Outward shift of the neighbours and maximum shift of a host atom of point defects in crystals that contain gallium, as calculated

For 10 point defects in crystals that contain gallium we calculated the outward shift of the neighbours and maximum shift of a host atom with LDA in GPAW 26.7.0, and the table collects the results.

```
crystal	crystal structure	defect	mean outward shift of neighbours (Å)	max. shift of a host atom (Å)
GaCu2BSe4	I-4	Ga-on-B antisite, cell of 32 atoms	0.29	0.30
GaP	R-3m	Ga-on-P antisite, cell of 28 atoms	0.07	0.09
Ga3Ru	P4_2/mnm	Ga vacancy (3-fold site), cell of 31 atoms	0.03	0.13
KGa3	I-4m2	K vacancy (16-fold site), cell of 23 atoms	-0.07	0.32
AlGaIn4As6	Cm	Al-on-In antisite (site 3 of 4), cell of 24 atoms	-0.11	0.13
GaAlAs2	Cm	As vacancy (site 4 of 4), cell of 35 atoms	-0.25	0.46
Al2Ga2InAs5	Imm2	Ga vacancy (site 2 of 2), cell of 29 atoms	-0.25	0.28
Ga2InAs3	Cm	Ga vacancy (site 2 of 4), cell of 23 atoms	-0.27	0.37
Ga5In3As8	Amm2	Ga vacancy (site 3 of 3), cell of 31 atoms	-0.28	0.35
AlGa4As5	Cm	Ga vacancy (site 1 of 4), cell of 29 atoms	-0.29	0.33
```

Roughly speaking, the crystals with the larger maximum shift of a host atom are the ones with the smaller outward shift of the neighbours, though there are exceptions. The As vacancy in GaAlAs2 and the Ga vacancy in AlGa4As5 go against the trend. The As vacancy in GaAlAs2 has the larger maximum shift of a host atom of the two (0.46 Å versus 0.33 Å), but its outward shift of the neighbours of -0.25 Å is larger than the -0.29 Å we get for the Ga vacancy in AlGa4As5. Look also at the Ga-on-B antisite in GaCu2BSe4 and the Al-on-In antisite in AlGaIn4As6. Here the Ga-on-B antisite in GaCu2BSe4 has the larger maximum shift of a host atom, 0.30 Å against 0.13 Å, while its outward shift of the neighbours, at 0.29 Å, is larger than that of the Al-on-In antisite in AlGaIn4As6, which is -0.11 Å.